Mean nearest-neighbour distance and formation energy of crystals of space group Pbca

The table below lists the mean nearest-neighbour distance and formation energy of 6 crystals of space group Pbca, calculated with PBEsol in GPAW.

| crystal | mean nearest-neighbour distance (Å) | formation energy (eV/atom) |
|---|---|---|
| HfO2 | 2.094 | -3.558 |
| TiO2 | 1.882 | -3.102 |
| SnO2 | 2.048 | -1.709 |
| PdS2 | 2.170 | -0.334 |
| CdAs | 2.541 | -0.041 |
| ZnBi | 2.680 | 0.135 |

The mean nearest-neighbour distance ranges from 1.882 Å for TiO2 to 2.680 Å for ZnBi. The formation energy and the mean nearest-neighbour distance tend to rise together: where the formation energy is higher, the mean nearest-neighbour distance is usually larger too. An exception: TiO2 has a higher formation energy than HfO2 (-3.102 eV/atom and -3.558 eV/atom), but the mean nearest-neighbour distance of TiO2, 1.882 Å, is smaller than that of HfO2, 2.094 Å.